In this example we consider 19 crystals that contain lead. For each of them the mean nearest-neighbour distance and maximum zone-centre phonon frequency without LO shift were calculated at the PET-MAD-S 1.6 level using UPET 0.3.1, and the results are collected in the following table.

```
crystal,structure,mean nearest-neighbour distance (Å),"max. phonon at Γ, no LO shift (cm⁻¹)"
ScAuPb2,Heusler,3.1581,104.86
Ca2Sn3Pb3,P-4m2,3.4027,161.93
Pb4Te2SeS,Pmm2,3.0756,162.71
Cu2HgPbTe4,I-42m,2.6624,168.80
Pb4TeSeS2,C2/m,3.0461,181.23
ZnPb3Te3Se,R3m,2.8627,184.65
Cd2PbP2,P-4m2,2.7800,220.52
SnPb4SeS4,I4mm,2.8898,235.09
Cd2PbS3,I-4m2,2.6018,275.22
CsPbIF2,Pmmm,2.8250,276.74
Pb2BrClF2,P4mm,2.7391,280.09
SiPb3,P3m1,2.7673,281.53
TaPbS2,P6_3/mmc,2.5945,370.65
SrTi2PbS6,P4/mmm,2.5796,392.96
Si7Pb9,Cm,2.6474,399.92
Si3Pb,P3m1,2.4433,455.85
LiPbAs,P4_2/mmc,2.6273,544.84
PbTiO3,P4mm,1.9854,703.33
SnPbB12,P4/mmm,1.8805,1273.60
```

Broadly speaking, the maximum zone-centre phonon frequency without LO shift decreases as the mean nearest-neighbour distance increases in this set, so that a larger mean nearest-neighbour distance generally means a lower maximum zone-centre phonon frequency without LO shift. Not every crystal fits this picture. For SnPb4SeS4 the mean nearest-neighbour distance is 2.8898 Å, which is larger than the 2.6624 Å of Cu2HgPbTe4, but for Cu2HgPbTe4 the maximum zone-centre phonon frequency without LO shift is 168.80 cm⁻¹, and that of SnPb4SeS4, 235.09 cm⁻¹, is higher. The same kind of deviation appears for SiPb3 and Cd2PbS3. The mean nearest-neighbour distance is larger for SiPb3 (2.7673 Å) than for Cd2PbS3 (2.6018 Å), and yet SiPb3 has the higher maximum zone-centre phonon frequency without LO shift, 281.53 cm⁻¹ compared with 275.22 cm⁻¹. Of the crystals in the table, Ca2Sn3Pb3 has the largest mean nearest-neighbour distance, 3.4027 Å, and SnPbB12 has the smallest, 1.8805 Å.